The band gaps below are computed values. We got them with PBE in Elk 10.4.9, for 9 crystals that contain tungsten. Before these runs, the structures had already been relaxed, using rev-vdW-DF2. The mean atomic mass is here for reference. It's fixed by the formula, not computed.

| crystal | structure | band gap (eV) | mean atomic mass (u) |
|---|---|---|---|
| WS2 | P6_3/mmc | 1.01 | 83 |
| WMoSe4 | P-6m2 | 0.89 | 99 |
| ZrHfWSe6 | P3m1 | 0.00 | 103 |
| WMoTe2SeS | P3m1 | 0.54 | 108 |
| WSe2 | P6_3/mmc | 0.99 | 114 |
| WMoTe3Se | P3m1 | 0.67 | 124 |
| WMo3Te8 | Pmm2 | 0.75 | 124 |
| WMoTe4 | P-6m2 | 0.75 | 132 |
| WTe2 | P6_3/mmc | 0.82 | 146 |

The mean atomic mass doesn't tell you much about the band gap here. They aren't related in any clear way.

One thing about PBE: its band gaps are usually smaller than the measured ones.